This table reports calculated ionisation energy, band gap and electron affinity for 6 films that contain chlorine. The calculations were made with rSCAN in VASP. The structures used here had previously been relaxed with r2SCAN.

\begin{tabular}{lrrrrr}
\hline
crystal & crystal structure & film & ionisation energy (eV) & band gap (eV) & electron affinity (eV) \\
\hline
CdCl2(001) & Pnnm & 5.8 Å & 7.66 & 3.047 & 4.61 \\
KCl(110) & rock salt & 8.8 Å & 6.15 & 5.083 & 1.06 \\
InCl(001) & Cmcm & 6.7 Å & 5.44 & 2.273 & 3.17 \\
SrCaPCl(110) & P4/mmm & 12.1 Å & 3.56 & 1.028 & 2.54 \\
CaCl2(001) & Pnnm & 10.3 Å & 7.13 & 5.665 & 1.46 \\
YTeCl(11-20) & P6\_3mc & 8.5 Å & 5.60 & 2.125 & 3.48 \\
\hline
\end{tabular}

The table shows a general trend of larger band gaps in crystals with higher ionisation energies. Compared with KCl(110), CdCl2(001) has a higher ionisation energy, 7.66 eV against 6.15 eV. Its band gap, however, is smaller: 3.047 eV for CdCl2(001) and 5.083 eV for KCl(110). Among these crystals, the ionisation energy reaches its maximum of 7.66 eV for CdCl2(001) and its minimum of 3.56 eV for SrCaPCl(110).